This table covers 10 point defects in crystals that contain tungsten. Their substitution energy and density of states near the Fermi level come from PBE calculations run in VASP.

| crystal | crystal structure | defect | substitution energy (eV) | DOS within 0.4 eV of the Fermi level (states/eV per atom) |
|---|---|---|---|---|
| Ti3WO8 | Cmmm | Cl-doped, cell of 24 atoms | 3.51 | 0.436 |
| Al4W | Cm | Cd-doped, cell of 30 atoms | 1.16 | 0.324 |
| WSiC2 | P6_3mc | Ga-doped, cell of 32 atoms | 1.07 | 0.382 |
| W2MoC3 | P-6m2 | P-doped, cell of 24 atoms | 0.99 | 0.172 |
| ZrWC | P3m1 | Ti-doped, cell of 27 atoms | -0.16 | 0.546 |
| TiTaWC3 | I4mm | Zr-doped, cell of 30 atoms | -0.28 | 0.345 |
| WMoSi4 | P4/mmm | V-doped, cell of 24 atoms | -0.32 | 0.192 |
| TaWMoP3 | P3m1 | Zr-doped, cell of 24 atoms | -0.70 | 0.403 |
| W2B | I4/mcm | Ti-doped, −2% biaxial strain in the (001) plane, cell of 24 atoms | -1.12 | 0.510 |
| IrWO5 | Amm2 | Ta-doped, cell of 28 atoms | -2.46 | 0.266 |

Ti-doped ZrWC has the highest density of states near the Fermi level, 0.546 states/eV per atom, while P-doped W2MoC3 has the lowest, 0.172 states/eV per atom. The substitution energy and the density of states near the Fermi level vary here without an evident connection. The energies describe neutral defects, with atoms exchanged with the pure elements.